For 8 crystals that contain germanium, the table lists densities of states near the Fermi level as calculated at the LDA level in Quantum ESPRESSO. All structures used here had first been relaxed with rev-vdW-DF2. The mean atomic mass needs no calculation. I derived it from the formula of each crystal.

```
crystal     structure  DOS within 0.2 eV of the Fermi level (states/eV per atom)  mean atomic mass (u)
Si4GeC5           R3m                                                       0.17                  24.5
Cr2GePbO6        P4mm                                                       0.41                  48.0
GePb5C4           R3m                                                       0.20                 115.7
GePbSe3           R3m                                                       0.46                 103.3
Si2GeSnC2        P3m1                                                       0.31                  45.3
Sc2GeTe2S2        R3m                                                       0.86                  68.8
GePbTeC           R3m                                                       0.24                 104.9
Si4GeC3          P3m1                                                       0.21                  27.6
```

Of all entries, Sc2GeTe2S2 shows the highest density of states near the Fermi level (0.86 states/eV per atom) and Si4GeC5 the lowest (0.17 states/eV per atom). There is no evident tendency linking mean atomic mass and density of states near the Fermi level among these entries.